# Results for tin vacancies: maximum shift of a host atom, density of states near the Fermi level and defect formation energy

This table gives the maximum shift of a host atom, density of states near the Fermi level and defect formation energy of 15 tin vacancies as calculated with r2SCAN in the unnamed code.

| crystal | crystal structure | defect | max. shift of a host atom (Å) | DOS within 0.4 eV of the Fermi level (states/eV per atom) | defect formation energy (eV) |
|---|---|---|---|---|---|
| Si5Ge3Sn6 | Cm | Sn vacancy (site 6 of 6), cell of 27 atoms | 2.499 | 0.23 | 1.29 |
| SiSn | Ama2 | Sn vacancy (next to 2 Si and 2 Sn), cell of 47 atoms | 1.256 | 0.36 | 0.40 |
| Ge7Sn | Amm2 | Sn vacancy, cell of 31 atoms | 0.571 | 0.17 | 2.37 |
| SiGeSn2 | P3m1 | Sn vacancy (next to 4 Sn), cell of 31 atoms | 0.546 | 0.24 | 1.15 |
| Si2Ge3Sn | P3m1 | Sn vacancy, cell of 23 atoms | 0.487 | 0.22 | 2.23 |
| SiGe2Sn | Pm | Sn vacancy (site 1 of 3), cell of 23 atoms | 0.482 | 0.20 | 2.48 |
| SiGe6Sn | P3m1 | Sn vacancy, cell of 31 atoms | 0.408 | 0.18 | 2.12 |
| SnC | R3m | Sn vacancy (site 4 of 4), cell of 31 atoms | 0.325 | 0.21 | 5.98 |
| Li3Ag3Sn2 | Pmm2 | Sn vacancy (site 1 of 2), −1% biaxial strain in the (001) plane, cell of 31 atoms | 0.210 | 0.28 | 1.21 |
| Cu5AgSn2 | Pmm2 | Sn vacancy (site 2 of 2), cell of 31 atoms | 0.140 | 0.28 | 1.54 |
| Zr5CuSn3 | P6_3/mcm | Sn vacancy, cell of 35 atoms | 0.126 | 0.82 | 4.05 |
| FeCu2SnSe4 | I-42m | Sn vacancy, cell of 31 atoms | 0.118 | 0.44 | 2.12 |
| Pd5GeSn | P4/mmm | Sn vacancy, cell of 27 atoms | 0.056 | 0.36 | 3.34 |
| Mg3Sn | P6_3/mmc | Sn vacancy, cell of 23 atoms | 0.051 | 0.39 | 1.58 |
| Ti3Sn | Cu3Au type | Sn vacancy, cell of 31 atoms | 0.006 | 1.30 | 3.82 |

As a rule, where the density of states near the Fermi level is higher, the maximum shift of a host atom is smaller. The tendency does not hold for the Sn vacancy in SiSn compared with the Sn vacancy in SnC. With 0.36 states/eV per atom its density of states near the Fermi level is higher than the 0.21 states/eV per atom of the Sn vacancy in SnC, while its maximum shift of a host atom of 1.256 Å is larger than 0.325 Å. The highest density of states near the Fermi level in this set belongs to the Sn vacancy in Ti3Sn (1.30 states/eV per atom) and the lowest to the Sn vacancy in Ge7Sn (0.17 states/eV per atom). If only the 7 crystals that contain germanium are taken, the mean density of states near the Fermi level is 0.23 states/eV per atom. For the crystals that remain it is 0.51 states/eV per atom.

The defect energies are given for neutral defects, with atoms exchanged with the pure elements.